The table lists the effective electron mass, mean nearest-neighbour distance, density and lattice parameter c of 13 crystals of space group P4/nmm, calculated with PBE in GPAW.

\begin{tabular}{lrrrr}
\hline
crystal & electron mass (mₑ) & mean nearest-neighbour distance (Å) & density (g/cm³) & c (Å) \\
\hline
NaLiTe & 0.205 & 2.932 & 3.4 & 7.372 \\
KMgAs & 0.139 & 2.986 & 2.8 & 7.846 \\
SrAgSeBr & 0.186 & 2.950 & 5.5 & 9.377 \\
NaCuTe & 0.094 & 2.877 & 5.1 & 7.142 \\
CsLiBrCl & 0.401 & 2.725 & 3.3 & 9.738 \\
BaCuOF & 0.431 & 2.419 & 6.1 & 8.633 \\
SrAgSeCl & 0.225 & 2.871 & 5.2 & 9.590 \\
KMgBi & 0.061 & 3.243 & 4.4 & 8.476 \\
LiMgP & 0.434 & 2.520 & 1.8 & 6.455 \\
NaAgTe & 0.076 & 3.027 & 5.5 & 7.496 \\
CsNaTe & 0.275 & 3.233 & 3.4 & 9.262 \\
NaAgPdH4 & 0.353 & 1.880 & 4.7 & 6.182 \\
KMgP & 0.199 & 2.902 & 2.1 & 7.625 \\
\hline
\end{tabular}

Where the effective electron mass is larger, the mean nearest-neighbour distance is mostly smaller. Contrary to this tendency, the mean nearest-neighbour distance of CsNaTe (3.233 Å) is larger than that of NaCuTe (2.877 Å), even though the effective electron mass of CsNaTe (0.275 mₑ) is larger than that of NaCuTe (0.094 mₑ). Averaged over the 3 crystals that contain lithium, the effective electron mass is 0.347 mₑ. Over the other crystals it is 0.204 mₑ.